## Effective hole mass, volume per atom and minimum direct gap in a set of crystals of space group Imm2

Using CP2K at the PBE+D3 level, I obtained the effective hole mass, volume per atom and minimum direct gap for 13 crystals of space group Imm2, as tabulated below. Calculations of this type leave open whether each crystal can be made. Several of them are known only on paper.

<table>
<tr><th>crystal</th><th>hole mass (mₑ)</th><th>volume per atom (Å³)</th><th>minimum direct gap (eV)</th></tr>
<tr><td>MgSiO3</td><td>1.223</td><td>8.8</td><td>4.240</td></tr>
<tr><td>Ge2N2O</td><td>1.430</td><td>14.0</td><td>3.045</td></tr>
<tr><td>Al3AsP2</td><td>0.313</td><td>21.3</td><td>1.591</td></tr>
<tr><td>AlGa2As3</td><td>0.117</td><td>23.3</td><td>0.762</td></tr>
<tr><td>Al4GaAs5</td><td>0.201</td><td>23.3</td><td>1.504</td></tr>
<tr><td>MgZn2Se3</td><td>0.312</td><td>23.8</td><td>1.674</td></tr>
<tr><td>GaIn2P3</td><td>0.134</td><td>24.1</td><td>0.709</td></tr>
<tr><td>Al2Ga3Sb3P2</td><td>0.115</td><td>25.8</td><td>0.318</td></tr>
<tr><td>ZnCd4Se5</td><td>0.164</td><td>27.5</td><td>0.608</td></tr>
<tr><td>Al3Ga2Sb4As</td><td>0.106</td><td>28.4</td><td>0.572</td></tr>
<tr><td>MgZn2Te3</td><td>0.252</td><td>30.2</td><td>1.533</td></tr>
<tr><td>Al3In2Sb4As</td><td>0.089</td><td>30.7</td><td>0.425</td></tr>
<tr><td>ZnCd4Te5</td><td>0.144</td><td>33.7</td><td>0.682</td></tr>
</table>

The effective hole mass ranges from 0.089 mₑ for Al3In2Sb4As to 1.430 mₑ for Ge2N2O. I observe a tendency for the effective hole mass to increase along with the minimum direct gap, with some exceptions. An exception: AlGa2As3 has a larger minimum direct gap than ZnCd4Se5 (0.762 eV against 0.608 eV), yet its effective hole mass of 0.117 mₑ is smaller than the 0.164 mₑ of ZnCd4Se5.